# Computed estimated Vickers hardness, density and Debye temperature for crystals that contain antimony

For 13 crystals that contain antimony, the estimated Vickers hardness, density and Debye temperature given in the table were obtained from MACE-MPA-0 calculations performed with MACE.

| crystal | structure | estimated Vickers hardness (GPa) | density (g/cm³) | elastic Debye temperature (K) |
|---|---|---|---|---|
| AlGa3SbP3 | P3m1 | 5.2 | 4.052 | 339.29 |
| AlGaSbP | P3m1 | 4.7 | 4.120 | 310.96 |
| Ga3SbP2 | P3m1 | 4.9 | 4.603 | 305.94 |
| GaAlSb2 | F-43m | 3.9 | 4.730 | 249.47 |
| Ga2In4Sb2AsP3 | Cm | 3.7 | 5.012 | 242.15 |
| AlGa2InSb4 | P1 | 3.5 | 5.091 | 224.01 |
| AlGaInSb3 | P-4m2 | 3.4 | 5.019 | 221.13 |
| AlGaIn2Sb4 | P-42m | 3.1 | 5.141 | 208.60 |
| AlIn2Sb3 | P3m1 | 2.8 | 5.071 | 197.88 |
| GaIn4Sb4As | Cm | 2.9 | 5.421 | 194.18 |
| In3SbAs2 | Imm2 | 2.7 | 5.366 | 191.78 |
| In4Sb3As | P-43m | 2.7 | 5.409 | 185.68 |
| InSb | zinc blende | 2.6 | 5.438 | 177.74 |

- In general, a higher Debye temperature goes along with a higher estimated Vickers hardness in this set.
- For AlGaSbP and Ga3SbP2 the tendency does not hold. With 310.96 K, the Debye temperature of AlGaSbP is higher than the 305.94 K of Ga3SbP2, yet its estimated Vickers hardness, 4.7 GPa, is lower than 4.9 GPa.
- Averaged over the 9 crystals that contain indium, the estimated Vickers hardness is 3.0 GPa, compared with 4.7 GPa for the others.